Calculated maximum atomic spin moment, density of states near the Fermi level and work function of films with (110) faces

The maximum atomic spin moment, density of states near the Fermi level and work function shown here for 13 films with (110) faces come from r2SCAN calculations run in VASP 6.6.1. Before these calculations, all structures had been relaxed with PBE.

| crystal | crystal structure | film | max. spin moment of an atom (μB) | DOS within 0.2 eV of the Fermi level (states/eV per atom) | work function (eV) |
|---|---|---|---|---|---|
| MnNi(110) | CsCl type | 8.3 Å | 4.0 | 0.552 | 4.5 |
| MnPtSb(110) | half-Heusler | 4.4 Å | 4.2 | 0.696 | 4.5 |
| MnCoPd2(110) | Pmmm | 8.9 Å | 4.2 | 0.462 | 4.6 |
| CoNiCu(110) | I4mm | 5.3 Å | 2.1 | 0.965 | 4.7 |
| FeRu2Si(110) | Heusler | 8.3 Å | 3.3 | 0.731 | 4.7 |
| AlFe3(110) | Fm-3m | 8.1 Å | 2.8 | 0.779 | 4.7 |
| MnFeCoPt(110) | P4mm | 8.2 Å | 4.1 | 0.468 | 4.8 |
| Fe2NiRu(110) | P4/mmm | 6.3 Å | 3.3 | 0.639 | 4.8 |
| FeCo(110) | CsCl type | 6.0 Å | 3.1 | 0.601 | 4.8 |
| Fe3Co2Pt(110) | P4/mmm | 5.9 Å | 3.2 | 0.599 | 4.9 |
| FeCoNi2(110) | Pmm2 | 8.1 Å | 3.1 | 0.882 | 5.0 |
| Ta5Fe4Ni6(110) | – | 11 Å, Fe at the surface | 2.5 | 0.725 | 5.0 |
| CrAu4(110) | I4/m | 9.3 Å | 3.9 | 0.382 | 5.1 |

There is a general tendency here: the density of states near the Fermi level is mostly lower where the maximum atomic spin moment is larger. Compare MnPtSb(110) with CrAu4(110). Although the maximum atomic spin moment of MnPtSb(110) is larger (4.2 μB against 3.9 μB), its density of states near the Fermi level is higher, at 0.696 states/eV per atom against 0.382 states/eV per atom. The 4 crystals that contain manganese have a mean maximum atomic spin moment of 4.1 μB, the others one of 3.0 μB.